The following table summarises calculated density, minimum optical phonon frequency and mean nearest-neighbour distance for 15 crystals that contain ruthenium, obtained with PET-OMat-S in UPET.

\begin{tabular}{lrrrr}
\hline
crystal & structure & density (g/cm³) & min. optical phonon at Γ (cm⁻¹) & mean nearest-neighbour distance (Å) \\
\hline
TaAlAgRu & I-4m2 & 10.82 & 74.9 & 2.708 \\
Al3Cu2Ru5 & P2/m & 8.90 & 89.8 & 2.574 \\
TaRuW & P3m1 & 15.86 & -30.5 & 2.742 \\
TiAgRuW & P4mm & 11.23 & 104.5 & 2.693 \\
ScRu2BiO6 & P4/mmm & 7.49 & -245.4 & 2.100 \\
LaRu2Si2 & I4/mmm & 7.35 & 117.0 & 2.569 \\
IrRuSi4 & R-3m & 7.22 & 73.1 & 2.460 \\
Nb2Ru3 & R-3m & 10.40 & 17.4 & 2.741 \\
Al3Ru2 & P-3m1 & 6.00 & 150.2 & 2.515 \\
Ti2RuBiO6 & R3 & 7.09 & 66.0 & 2.040 \\
MnAl2Pt4Ru & R-3m & 13.69 & 47.2 & 2.581 \\
MgRuAs2 & R3m & 4.83 & 22.6 & 2.415 \\
Cu2Ru & antifluorite & 8.08 & 164.7 & 2.479 \\
Fe2NiRuB2 & Fmm2 & 8.40 & -115.5 & 2.184 \\
TaAl2Ru3 & P4/mmm & 10.30 & 92.8 & 2.642 \\
\hline
\end{tabular}

Sorting the crystals by density reveals a general tendency for the mean nearest-neighbour distance to be larger where the density is higher. Comparing ScRu2BiO6 with Al3Ru2 shows a departure from the tendency: ScRu2BiO6 has the higher density (7.49 g/cm³ versus 6.00 g/cm³) but the smaller mean nearest-neighbour distance (2.100 Å versus 2.515 Å). Among all entries, the highest density is found for TaRuW and the lowest density for MgRuAs2, with values of 15.86 g/cm³ and 4.83 g/cm³ respectively. Comparing ScRu2BiO6 with LaRu2Si2 is instructive here: their density differs only slightly, 7.49 g/cm³ against 7.35 g/cm³, while their mean nearest-neighbour distance is clearly different, 2.100 Å against 2.569 Å. Negative entries in the phonon frequencies listed here should be read as imaginary frequencies, and their presence means that the structure is not stable in the form considered.